### Calculated Young's modulus and minimum optical phonon frequency of crystals that contain phosphorus

Below are the Young's modulus and minimum optical phonon frequency of 10 crystals that contain phosphorus. The values come from rev-vdW-DF2 calculations done in CP2K 2026.2, not from measurement.

| crystal | Young's modulus (GPa) | min. optical phonon at Γ (cm⁻¹) |
|---|---|---|
| TaNbP2 (Imm2) | 288.22 | 157 |
| Al3AsP2 (I-4m2) | 112.59 | 106 |
| Al5As3P2 (R3m) | 108.60 | 55 |
| In2BP3 (I-4m2) | 96.08 | 50 |
| BaPd2P2 (I4/mmm) | 113.66 | 42 |
| KSnP (P6_3mc) | 46.51 | 41 |
| Ag2PbPI (P3m1) | 40.39 | 40 |
| K2Sn2SbP (P3m1) | 38.25 | 38 |
| K2Pb2SbP (P3m1) | 30.99 | 31 |
| K2CuPCl6 (Fm-3m) | 42.49 | -41 |

The highest minimum optical phonon frequency belongs to TaNbP2, at 157 cm⁻¹. The lowest belongs to K2CuPCl6, at -41 cm⁻¹. In most cases, the crystal with the higher minimum optical phonon frequency also has the higher Young's modulus. An example that does not fit is Al5As3P2, whose minimum optical phonon frequency (55 cm⁻¹) is higher than that of BaPd2P2 (42 cm⁻¹), although its Young's modulus (108.60 GPa) is lower than that of BaPd2P2 (113.66 GPa). Newcomers sometimes read a negative entry in the phonon frequency table as an error. It is not. A negative value stands for an imaginary frequency, and that tells us the structure is not stable as given.